In this section we look at 19 point defects in crystals that contain phosphorus, whose change in volume per atom and distance to the site's neighbours were calculated with PBE in Quantum ESPRESSO 7.5 and are given in the table below.

```
crystal     crystal structure                                                            defect  change in volume (%)  mean distance to neighbours (Å)
In7As2P5                  R3m                                                            20% Sn                 4.538                             2.87
GaIn5P6                  P3m1                                                            20% Sn                 2.231                             2.57
GaBP2                   P-4m2                                                            25% Cd                 2.163                             2.42
InBPN                     R3m                                                             25% S                 1.845                             2.18
In7P5N2                    Cm                                                            10% Ge                 0.930                             2.63
SnP                     P-3m1                                        Pb-doped, cell of 36 atoms                 0.865                             2.79
Al2PN                    P3m1                                                          5.56% Cd                 0.675                             2.22
Pb2PF                    R-3m                                                           12.5% S                 0.365                             2.96
In2AsP                   C222  S-doped, +1% biaxial strain in the (110) plane, cell of 32 atoms                 0.139                             2.69
Li3LaSbP                 P3m1                                                          16.7% Mg                 0.062                             2.92
GaInSbP                  Pmm2                                                            25% Hf                -0.092                             2.68
AlP                  wurtzite                                                             25% S                -0.141                             2.38
TaNbAsP                  Pmm2                                                            25% Ti                -0.189                             2.55
In4As3P                 P-43m                                        Si-doped, cell of 32 atoms                -0.309                             2.59
Al2Ga3InP6               P3m1                                                          16.7% Si                -0.507                             2.33
In6Sb2As3P               P3m1                                                          16.7% Hg                -0.881                             2.94
In4Sb3P                 P-43m                                                          6.25% Zn                -1.734                             2.63
Ca2P                     R-3m                   14.3% O, −1% biaxial strain in the (0001) plane                -3.231                             2.56
YP                  rock salt                                                            25% Zr                -5.756                             2.78
```

Of the crystals in the table, Pb2PF with 12.5% S has the largest distance to the site's neighbours, 2.96 Å, and InBPN with 25% S the smallest, 2.18 Å. The change in volume per atom does not appear to follow the distance to the site's neighbours in any clear way across this table.